This data set contains 8 crystals that contain magnesium. For each, SevenNet with SevenNet-l3i5 provides the calculated Young's modulus, mean nearest-neighbour distance, Poisson's ratio and minimum optical phonon frequency.

| crystal | structure | Young's modulus (GPa) | mean nearest-neighbour distance (Å) | Poisson's ratio | min. optical phonon at Γ (cm⁻¹) |
|---|---|---|---|---|---|
| Mg2Zn3TeSe4 | R3m | 47.17 | 2.538 | 0.331 | 30 |
| MgZn2SeS2 | P3m1 | 56.80 | 2.389 | 0.344 | 53 |
| MgBeSi2As4 | I-4 | 65.65 | 2.360 | 0.331 | 80 |
| Mg3In2O5F2 | I4/mmm | 68.35 | 2.084 | 0.407 | -247 |
| Mg2ZnCdSe4 | P4/mmm | 78.90 | 2.778 | 0.300 | -82 |
| Mg2ZnCd3O6 | P2/m | 113.35 | 2.121 | 0.332 | -80 |
| Mg4TiSiO8 | P3m1 | 126.52 | 1.835 | 0.298 | 116 |
| Mg2TiGeO6 | C2/m | 142.89 | 1.962 | 0.346 | -197 |

A higher minimum optical phonon frequency generally goes with a lower Poisson's ratio in this table. The tendency does not hold for MgZn2SeS2 and Mg2ZnCdSe4. Although MgZn2SeS2 has a higher minimum optical phonon frequency (53 cm⁻¹, against -82 cm⁻¹ for Mg2ZnCdSe4), its Poisson's ratio of 0.344 is higher than the 0.300 of Mg2ZnCdSe4. The Poisson's ratio ranges from 0.298 for Mg4TiSiO8 to 0.407 for Mg3In2O5F2. A negative value in the phonon table marks an imaginary frequency, and an imaginary frequency shows that the structure is not stable in this form.